Calculated work function and density of states near the Fermi level of films with (001) faces

I calculated the work function and density of states near the Fermi level of 8 films with (001) faces with LDA, using VASP, and the values are collected below. I used structures that had been relaxed beforehand with PBE.

| crystal | crystal structure | film | work function (eV) | DOS within 0.2 eV of the Fermi level (states/eV per atom) |
|---|---|---|---|---|
| Na3HgPb2(001) | – | 8 Å, Pb at the surface | 3.62 | 0.41 |
| ZrSi2(001) | Cmcm | 5.5 Å | 4.52 | 0.53 |
| WMo(001) | P2_1/m | 5.2 Å | 4.42 | 1.08 |
| TiTa2C3(001) | Immm | 18.8 Å | 4.37 | 0.35 |
| Ag(001) | fcc | 12.4 Å | 4.65 | 0.28 |
| InAs(001) | rock salt | 8.6 Å | 4.99 | 0.64 |
| Zr2Ag(001) | I4/mmm | 18.2 Å | 4.00 | 1.12 |
| YO(001) | rock salt | 14.5 Å | 3.20 | 0.38 |

Knowing the work function of a crystal here says little about its density of states near the Fermi level. For WMo(001) the work function is 4.42 eV and the density of states near the Fermi level 1.08 states/eV per atom. For TiTa2C3(001) the work function is similar at 4.37 eV, but the density of states near the Fermi level is clearly different at 0.35 states/eV per atom.